### Computed mean nearest-neighbour distance and band gap for sheets that contain sulfur

The mean nearest-neighbour distance and band gap of 14 sheets that contain sulfur are given below. Each value is a calculated result. The calculations used rev-vdW-DF2 in Quantum ESPRESSO 7.5.

| crystal | form | mean nearest-neighbour distance (Å) | band gap (eV) |
|---|---|---|---|
| NiSO | 2 layers | 1.93 | 0.00 |
| GaS | 4 layers | 2.35 | 1.70 |
| ReMoS4 | 2 layers | 2.39 | 0.00 |
| MoS2 | 3 layers | 2.41 | 1.08 |
| WS2 | 5 layers | 2.42 | 1.06 |
| ZnIn2S4 | single layer | 2.43 | 0.00 |
| W2SeS3 | single layer | 2.43 | 1.79 |
| TiS2 | 2 layers | 2.44 | 0.40 |
| MoSeS | single layer | 2.45 | 1.63 |
| TaS2 | parallel, S over Ta | 2.47 | 0.00 |
| PdPtTeS | single layer | 2.48 | 0.00 |
| AlGe2SbS5 | single layer | 2.60 | 0.70 |
| Hf3Se5S | single layer | 2.62 | 0.71 |
| GeSb2S4 | single layer | 2.66 | 0.00 |

The band gap and the mean nearest-neighbour distance seem unrelated in this set. The mean nearest-neighbour distance ranges from 1.93 Å to 2.66 Å. The low end is NiSO. The high end is GeSb2S4.